**Table of net spin moment per atom and work function for films that contain antimony**

SIESTA calculations at the LDA level provide the net spin moment per atom and work function listed here for 9 films that contain antimony. Relaxation of the structures had been done with PBEsol in advance.

```
crystal          crystal structure                     film  net moment per atom (μB)  work function (eV)
Mn2Sb(100)                  P4/nmm                    5.8 Å                       2.0                4.20
MnNiSb(110)           half-Heusler                    4.1 Å                       1.3                4.40
CrSb2(010)                    Pnnm                   10.1 Å                       1.0                4.73
MnSb(10-10)                      –  10 Å, Sb at the surface                       1.5                4.67
Mn3BiSb2(10-10)                  –  10 Å, Bi at the surface                       1.5                4.42
Co2Sb(100)                  P4/nmm                    7.4 Å                       0.7                4.56
Fe2Sb3As(010)                    –  13 Å, As at the surface                       0.2                4.76
Fe2Sb3P(010)                     –   13 Å, P at the surface                       0.2                4.81
NaMnSb(100)                 P4/nmm                   10.8 Å                       1.2                3.41
```

The 5 crystals that contain manganese have a mean net spin moment per atom of 1.5 μB, the others one of 0.5 μB. Crystals with a larger net spin moment per atom mostly have a smaller work function. Compared with NaMnSb(100), MnSb(10-10) has the larger net spin moment per atom (1.5 μB against 1.2 μB), yet its work function, at 4.67 eV against 3.41 eV, is larger.